Values of band gaps for a set of crystals of space group P6_3/mmc

For 12 crystals of space group P6_3/mmc, the band gaps were calculated with G0W0@PBE in VASP. The results are listed in the table below. All structures had already been relaxed with PBEsol. The calculations here used those structures. Unlike the other columns, the mean atomic mass needs no calculation. The formula gives it.

| crystal | mean atomic mass (u) | band gap (eV) |
|---|---|---|
| Li3As | 23.9 | 1.3 |
| Na3P | 25.0 | 1.0 |
| LiYO2 | 32.0 | 5.0 |
| Na3As | 36.0 | 0.7 |
| MgMoN2 | 37.1 | 1.3 |
| NaNbS2 | 45.0 | 1.0 |
| ScAgO2 | 46.2 | 3.6 |
| NaLiSe2 | 47.0 | 1.3 |
| K3As | 48.1 | 0.5 |
| KNbS2 | 49.0 | 1.3 |
| WN2 | 70.6 | 1.7 |
| BaLiBi | 117.8 | 0.9 |

Now compare mean atomic mass and band gap. In this table there is no clear relation between them. The mean atomic mass of ScAgO2 is 46.2 u. That of NaLiSe2 is 47.0 u, almost the same. The band gap values are 3.6 eV and 1.3 eV. These differ clearly. In this set, LiYO2 has the largest band gap: 5.0 eV. K3As lies at the other end, with 0.5 eV. Here is a simple series: Li3As 1.3 eV, Na3As 0.7 eV, K3As 0.5 eV. Going down the group, the band gap decreases every time.